Computed lattice parameter a and density of crystals of space group I4/mmm that contain oxygen

Calculated values (CHGNet 0.3.0, the chgnet package) of the lattice parameter a and density are listed for 6 crystals of space group I4/mmm that contain oxygen. Mean atomic mass: taken from the formula, not from the calculations.

<table>
<tr><th>crystal</th><th>a (Å)</th><th>mean atomic mass (u)</th><th>density (g/cm³)</th></tr>
<tr><td>BaO2</td><td>3.8686</td><td>56</td><td>5.4</td></tr>
<tr><td>K2La2Ti3O10</td><td>3.9095</td><td>39</td><td>4.8</td></tr>
<tr><td>Ba2SiO4</td><td>3.9307</td><td>52</td><td>5.9</td></tr>
<tr><td>La4Ni3O8</td><td>4.0193</td><td>57</td><td>6.9</td></tr>
<tr><td>La2CoO4</td><td>4.0466</td><td>57</td><td>6.5</td></tr>
<tr><td>BaSrCa2Ti4O12</td><td>5.5734</td><td>34</td><td>4.7</td></tr>
</table>

No clear link between mean atomic mass and lattice parameter a is visible here. Range of the lattice parameter a: from 3.8686 Å for BaO2 to 5.5734 Å for BaSrCa2Ti4O12.